**Comparison of mean nearest-neighbour distance, lattice parameter c and band gap across crystals of space group Pnc2 that contain oxygen**

For 11 crystals of space group Pnc2 that contain oxygen, the mean nearest-neighbour distance, lattice parameter c and band gap were calculated with PBEsol, using the unnamed plane-wave code, and the results are collected in the following table. Unlike the other columns, the mean atomic mass is obtained from the formula alone and was not calculated.

```
crystal	mean atomic mass (u)	mean nearest-neighbour distance (Å)	c (Å)	band gap (eV)
Y4S3O3	49.98	2.3014	6.260	2.5
ZrHfO4	55.62	2.0354	5.702	4.4
HfSnO4	60.20	2.0314	5.691	3.0
TiTaO4	48.80	1.9564	5.622	0.0
TaVO4	49.31	1.9508	5.580	0.0
ScTaO4	48.32	1.9491	5.665	3.6
ZrTiO4	33.85	1.9064	5.593	3.2
TaAlO4	45.32	1.8906	5.457	3.6
NbAlO4	30.65	1.8845	5.445	3.1
TiVO4	27.13	1.8540	5.434	0.0
SnSiO4	35.13	1.7900	5.404	2.4
```

The largest lattice parameter c in the table is found for Y4S3O3, at 6.260 Å, and the smallest lattice parameter c for SnSiO4, at 5.404 Å. If the crystals are compared pairwise, the one with the larger lattice parameter c mostly also has the larger mean nearest-neighbour distance. Exceptions do occur. For ScTaO4, a lattice parameter c of 5.665 Å is found together with a mean nearest-neighbour distance of 1.9491 Å, and for TiTaO4, a lattice parameter c of 5.622 Å together with a mean nearest-neighbour distance of 1.9564 Å. Thus ScTaO4 has the larger lattice parameter c, but its mean nearest-neighbour distance is smaller.